# Calculated mean nearest-neighbour distance, density and band gap of crystals that contain sulfur

We look at the mean nearest-neighbour distance, density and band gap of 7 crystals that contain sulfur. The numbers are calculated, not measured. The method is LDA+U, and the program is Quantum ESPRESSO 7.5. Mean atomic mass needs no calculation of the crystal. The formula fixes it.

```
crystal         mean nearest-neighbour distance (Å)  density (g/cm³)  mean atomic mass (u)  band gap (eV)
Hg4SeS3 (P3m1)                               2.5337             7.97                 122.2           0.00
Cd4SeS3 (P3m1)                               2.5109             5.24                  78.1           0.63
HfS3 (P2_1/m)                                2.3266             5.93                  68.7           0.84
Zn4SeS3 (P3m1)                               2.3130             4.66                  54.6           1.68
HfTiS6 (Pm)                                  2.2877             4.71                  52.3           0.77
MgZn3S4 (P3m1)                               2.3114             3.72                  43.6           2.34
TiS2 (Fd-3m)                                 2.4059             3.33                  37.3           0.00
```

In Zn4SeS3 1.68 eV, Cd4SeS3 0.63 eV, Hg4SeS3 0.00 eV, one element moves down its group. At each step the band gap decreases. The band gap and the mean nearest-neighbour distance tend to move in opposite directions. A larger band gap mostly comes with a smaller mean nearest-neighbour distance. Compare Zn4SeS3 with HfTiS6. The band gap of Zn4SeS3 is larger, 1.68 eV against 0.77 eV. But the mean nearest-neighbour distance of Zn4SeS3 is larger, 2.3130 Å against 2.2877 Å.